**Table of elastic constant C44 and mean nearest-neighbour distance for crystals of space group P3m1 that contain nitrogen**

Using the unnamed code with PBEsol, we calculated the elastic constant C44 and mean nearest-neighbour distance for 7 crystals of space group P3m1 that contain nitrogen. The table shows what came out. The mean atomic mass in the table is not a result of the calculations. It follows directly from the formula.

```
crystal     C44 (GPa)  mean nearest-neighbour distance (Å)  mean atomic mass (u)
Al5InAsN5        47.2                                1.942                 32.89
Ti3Al2RuN2      105.3                                2.229                 40.83
Ga2AsN           43.2                                2.114                 57.09
TaAlCN           53.0                                1.987                 58.49
NbMoN            93.0                                2.111                 67.62
TaNb2CN2        183.5                                2.214                 67.80
HfMoN           102.5                                2.144                 96.15
```

As a rule of thumb for this table, the mean nearest-neighbour distance is larger in crystals whose elastic constant C44 is higher. TaAlCN and Ga2AsN go against this. Although TaAlCN has the higher elastic constant C44 of the two, 53.0 GPa against 43.2 GPa, its mean nearest-neighbour distance is smaller, 1.987 Å against 2.114 Å. Of the crystals in the table, TaNb2CN2 has the highest elastic constant C44, at 183.5 GPa, and Ga2AsN has the lowest elastic constant C44, at 43.2 GPa.

Not every crystal in this set is necessarily one that can be made. Calculations like these do not settle that question, and some of the entries exist only on paper.